**Band gap and mean nearest-neighbour distance in crystals that contain oxygen, computed values**

Each row is one of 10 crystals that contain oxygen. The columns give the band gap and mean nearest-neighbour distance. These are calculated values (rev-vdW-DF2, VASP).

```
crystal            structure  band gap (eV)  mean nearest-neighbour distance (Å)
PbTiO3      cubic perovskite            1.6                               2.1361
Sr2Pb2SO3               Fmm2            0.6                               2.4624
ScFeO3                  P4mm            0.6                               1.9363
ZnCdO2                P4/mmm            0.0                               2.1217
MnGeO2                  C2/m            0.0                               2.0553
Cu7GeO8                   Cm            0.0                               1.9453
TaMoO4                    Pm            0.0                               2.0531
CdWMoO6              P-42_1m            0.0                               1.9516
BaMoO3      cubic perovskite            0.0                               2.1918
Cr4Se3Cl4O              Pmm2            0.0                               2.3276
```

Plot band gap against mean nearest-neighbour distance for these crystals. The points show no clear pattern. Compare PbTiO3 and ZnCdO2. The mean nearest-neighbour distance is nearly equal (2.1361 Å and 2.1217 Å). The band gap, however, is 1.6 eV and 0.0 eV.